**The Sommerfeld coefficient and maximum lasting d-shell moment of crystals that contain oxygen**

This table holds calculated values of the Sommerfeld coefficient and maximum lasting d-shell moment for 18 crystals that contain oxygen, obtained with PBEsol+DMFT in w2dynamics 1.1.5 on the bands of Quantum ESPRESSO 7.5. Before these calculations, the crystal structures are relaxed with PBEsol. The DMFT results are for the paramagnetic state at 600 K. The mean atomic mass is given by the formula and is not a calculated result.

| crystal | Sommerfeld coefficient γ (mJ/(K²·mol of atoms)) | max. lasting moment of a d shell (μB) | mean atomic mass (u) |
|---|---|---|---|
| Gd2CuO4 (I4/mmm) | 0.49 | 0.22 | 63.15 |
| Sc2CuO4 (I4/mmm) | 0.50 | 0.23 | 31.06 |
| Lu2CuO4 (I4/mmm) | 0.52 | 0.23 | 68.21 |
| GdYCuO4 (Cmcm) | 0.53 | 0.21 | 53.39 |
| YCuO3 (cubic perovskite) | 0.63 | 0.09 | 40.09 |
| LaCuO3 (cubic perovskite) | 0.66 | 0.09 | 50.09 |
| LaNiPO (P4/nmm) | 0.82 | 0.05 | 61.14 |
| SmNiO3 (cubic perovskite) | 1.35 | 0.45 | 51.41 |
| NbO2 (P4_2/mnm) | 1.41 | 0.14 | 41.63 |
| BaMoO3 (cubic perovskite) | 1.46 | 0.45 | 56.26 |
| MoPbO3 (cubic perovskite) | 1.63 | 0.57 | 70.23 |
| LiCuIr2O6 (R3) | 2.00 | 0.95 | 55.09 |
| ZnMoO3 (R-3) | 2.27 | 0.48 | 41.87 |
| VSiO2 (R-3m) | 2.80 | 0.69 | 27.76 |
| VCuO2 (P6_3/mmc) | 3.49 | 0.74 | 36.62 |
| CaRh2O6 (P-31m) | 3.73 | 0.44 | 37.99 |
| Ba2SrRuO6 (R-3) | 5.58 | 1.45 | 55.93 |
| TiVO4 (P-42_1m) | 7.55 | 0.83 | 27.13 |

Ba2SrRuO6 has the largest maximum lasting d-shell moment in the table, 1.45 μB, and LaNiPO has the smallest, 0.05 μB. The table shows a general tendency for the maximum lasting d-shell moment to increase along with the Sommerfeld coefficient, although not in every case. Compared with Gd2CuO4, LaNiPO has a larger Sommerfeld coefficient, 0.82 mJ/(K²·mol of atoms) against 0.49 mJ/(K²·mol of atoms), but a maximum lasting d-shell moment that is smaller, 0.05 μB against 0.22 μB. Splitting the table, we find a mean maximum lasting d-shell moment of 0.75 μB for the 3 crystals that contain vanadium and of 0.40 μB for the rest.